This page collects calculated minimum optical phonon frequency, transverse speed of sound and elastic constant C44 for 13 crystals that contain vanadium. The calculations used MACE-MPA-0 as implemented in MACE.

| crystal | structure | min. optical phonon at Γ (cm⁻¹) | transverse speed of sound (km/s) | C44 (GPa) |
|---|---|---|---|---|
| Sc4VN5 | R-3m | 90 | 5.7 | 142.3 |
| Mg4VN4 | P-43m | 171 | 5.1 | 71.1 |
| KVO2 | P4/mmm | -455 | 4.3 | 68.0 |
| VMnP2 | P-3m1 | 228 | 4.3 | 203.5 |
| V5CN4 | R-3m | 35 | 3.8 | 108.4 |
| CaMgV2P4 | P4/mmm | -88 | 3.5 | 30.1 |
| V2Ga2Fe3Co | R3m | 138 | 3.4 | 80.2 |
| V3Co2NiSi3 | P3m1 | 85 | 3.1 | 55.5 |
| VSi2B | R3m | 168 | 3.1 | 49.9 |
| VCr2AlSe6 | R3 | 106 | 2.6 | 35.0 |
| VPtSi | half-Heusler | 212 | 2.1 | 61.1 |
| V2ZnSe4 | spinel | -54 | 2.0 | 24.2 |
| Li2VSe2 | P-4m2 | 88 | 1.9 | 11.4 |

- VMnP2 has the highest elastic constant C44, at 203.5 GPa. Li2VSe2 has the lowest, at 11.4 GPa.
- The elastic constant C44 mostly follows the transverse speed of sound. A crystal whose transverse speed of sound is higher usually also has a higher elastic constant C44.
- Compare CaMgV2P4 and VPtSi: the transverse speed of sound of CaMgV2P4 is higher (3.5 km/s against 2.1 km/s), while its elastic constant C44 of 30.1 GPa is lower than the 61.1 GPa of VPtSi.
- The mean elastic constant C44 is 23.5 GPa for the 3 crystals that contain selenium and 87.0 GPa for all others.

The table lists imaginary phonon frequencies as negative numbers. Where one appears, the structure is not stable in this form.